Crystals that contain tellurium: elastic constant C44, elastic constant C33, volume per atom and elastic constant C13

Listed below are 12 crystals that contain tellurium with their elastic constant C44, elastic constant C33, volume per atom and elastic constant C13, as obtained from WC calculations in SIESTA.

| crystal | C44 (GPa) | C33 (GPa) | volume per atom (Å³) | C13 (GPa) |
|---|---|---|---|---|
| MgHgTe2 (P3m1) | 8.99 | 59 | 34.844 | 27.1 |
| MgTe (wurtzite) | 9.86 | 57 | 33.629 | 27.8 |
| MgTe (NiAs type) | 22.75 | 98 | 26.495 | 28.4 |
| LuTeF (R-3m) | 10.62 | 166 | 22.622 | 31.0 |
| GeTe (R3m) | 50.53 | 72 | 27.018 | 35.5 |
| Zn2TeSe (R3m) | 20.46 | 100 | 25.807 | 37.6 |
| TlCuTe2 (P-4m2) | 22.09 | 56 | 31.627 | 38.0 |
| AgInTe2 (I-42d) | 19.34 | 56 | 33.717 | 39.3 |
| Zn2TeS (P3m1) | 17.84 | 118 | 23.372 | 40.4 |
| Zn2TeSe (P3m1) | 19.03 | 113 | 25.155 | 41.5 |
| ZnSiTe3 (R3c) | 10.39 | 93 | 25.878 | 44.8 |
| Ga3CuP2Te2 (P-4m2) | 34.15 | 101 | 23.838 | 52.2 |

The table shows a tendency for the elastic constant C33 to be lower in crystals whose volume per atom is larger. An exception is MgHgTe2: its volume per atom is larger than that of TlCuTe2 (34.844 Å³ against 31.627 Å³), but its elastic constant C33 is higher (59 GPa against 56 GPa). Among the 3 crystals that contain magnesium, the volume per atom averages 31.656 Å³. The other crystals average 26.559 Å³. LuTeF has the smallest volume per atom in the table, at 22.622 Å³. The largest volume per atom, 34.844 Å³, is found for MgHgTe2.